Crystals of space group P4/mmm: density and volume per atom

Using PBE as implemented in the unnamed code, the density and volume per atom were computed for 14 crystals of space group P4/mmm. The table summarizes these values. The mean atomic mass needs no calculation, since it is determined by the formula of each crystal. Densities from PBE are usually slightly too low, because the volumes it gives are slightly larger than measured.

| crystal | density (g/cm³) | mean atomic mass (u) | volume per atom (Å³) |
|---|---|---|---|
| Na2W5 | 11.87 | 137.88 | 19.3 |
| Pd2IrSi2 | 9.89 | 92.25 | 15.5 |
| Ga2Cd3O | 3.85 | 82.11 | 35.4 |
| SnBi2O5 | 7.02 | 77.08 | 18.2 |
| ZnCu | 8.22 | 64.46 | 13.0 |
| ZnCd2S3 | 4.76 | 64.40 | 22.5 |
| Ga3Cl | 4.92 | 61.15 | 20.6 |
| NaHgH2 | 4.45 | 56.40 | 21.1 |
| Si2Ge3 | 4.82 | 54.81 | 18.9 |
| SrRuN2 | 6.05 | 54.18 | 14.9 |
| Na4TeC | 2.43 | 38.60 | 26.3 |
| NaCr | 2.53 | 37.49 | 24.6 |
| Ti2Si3 | 2.14 | 36.00 | 27.9 |
| V2BN | 5.02 | 31.68 | 10.5 |

The values of volume per atom span the interval between V2BN, at 10.5 Å³, and Ga2Cd3O, at 35.4 Å³. The density and the volume per atom tend to move in opposite directions: most crystals with a higher density have a smaller volume per atom. Not every pair follows this rule. With 11.87 g/cm³ against 5.02 g/cm³, Na2W5 has a higher density than V2BN, but its volume per atom is larger: 19.3 Å³ compared with 10.5 Å³. The higher density of Na2W5 compared with V2BN comes from its heavier atoms. Their mean mass is 137.88 u, against 31.68 u for V2BN, which outweighs the larger volume per atom of Na2W5.